Below are the longitudinal speed of sound and volume per atom for 12 crystals that contain gold. All values were calculated with PET-OMAD-S using UPET.

```
crystal                longitudinal speed of sound (km/s)  volume per atom (Å³)
In3Ag12Au (Pmmm)                                     3.61                17.445
GaAuO2 (R-3m)                                        4.89                11.948
CuAuSb2 (P-3m1)                                      3.50                20.877
In3Au2Sn (R-3m)                                      2.89                23.634
CuAu5Sn6 (R-3)                                       3.25                21.826
InAg3Au (R3m)                                        3.54                17.835
InAuSn (Amm2)                                        2.81                23.996
Ga3In2AuBi6 (P3m1)                                   2.60                33.669
CuAg4AuSn6 (R-3)                                     3.28                21.752
Sc3Au2Pt (P-3m1)                                     4.01                18.297
ZrAlAu (half-Heusler)                                4.94                20.385
Au3Pd2Ir (C2/m)                                      3.91                15.575
```

On the whole, the longitudinal speed of sound is lower where the volume per atom is larger. ZrAlAu goes against this tendency. Its volume per atom is larger than that of In3Ag12Au (20.385 Å³ against 17.445 Å³), yet its longitudinal speed of sound, 4.94 km/s, is higher than the 3.61 km/s of In3Ag12Au. The volume per atom ranges from 11.948 Å³ for GaAuO2 to 33.669 Å³ for Ga3In2AuBi6.